What follows is a table of maximum atomic spin moments for 14 crystals of space group P2, computed with r2SCAN in VASP 6.6.1. Structures came from an earlier relaxation with PBEsol. Keep in mind that the mean atomic mass is simply worked out from the formula.

```json
[
  {"crystal": "Hf2TiVO8", "max. spin moment of an atom (μB)": 1.0, "mean atomic mass (u)": 48.6},
  {"crystal": "Hf2TiTaO8", "max. spin moment of an atom (μB)": 0.8, "mean atomic mass (u)": 59.5},
  {"crystal": "ZrHfWMoO8", "max. spin moment of an atom (μB)": 2.3, "mean atomic mass (u)": 56.5},
  {"crystal": "FeNiW2O8", "max. spin moment of an atom (μB)": 3.7, "mean atomic mass (u)": 50.9},
  {"crystal": "HfV2MoO8", "max. spin moment of an atom (μB)": 1.6, "mean atomic mass (u)": 42.0},
  {"crystal": "HfTi2VO8", "max. spin moment of an atom (μB)": 1.0, "mean atomic mass (u)": 37.8},
  {"crystal": "ZrHfNbMoO8", "max. spin moment of an atom (μB)": 2.3, "mean atomic mass (u)": 48.9},
  {"crystal": "ZrHfTiMoO8", "max. spin moment of an atom (μB)": 1.6, "mean atomic mass (u)": 45.1},
  {"crystal": "HfNbV2O8", "max. spin moment of an atom (μB)": 1.5, "mean atomic mass (u)": 41.8},
  {"crystal": "Hf2TiRuO8", "max. spin moment of an atom (μB)": 1.5, "mean atomic mass (u)": 52.8},
  {"crystal": "HfTi2WO8", "max. spin moment of an atom (μB)": 1.0, "mean atomic mass (u)": 48.8},
  {"crystal": "HfTiV2O8", "max. spin moment of an atom (μB)": 1.1, "mean atomic mass (u)": 38.0},
  {"crystal": "HfMn3Fe3Ge6", "max. spin moment of an atom (μB)": 2.8, "mean atomic mass (u)": 72.8},
  {"crystal": "Hf2TiNbO8", "max. spin moment of an atom (μB)": 0.5, "mean atomic mass (u)": 52.1}
]
```

- The largest maximum atomic spin moment in the table belongs to FeNiW2O8 at 3.7 μB, and the smallest to Hf2TiNbO8 at 0.5 μB.
- For these crystals, knowing the mean atomic mass tells you little about the maximum atomic spin moment.
- No consistent rise or fall of maximum atomic spin moment appears down the group: Hf2TiVO8 1.0 μB, Hf2TiNbO8 0.5 μB, Hf2TiTaO8 0.8 μB.

Calculations like these do not show whether all of these crystals can actually be made, and some exist only on paper.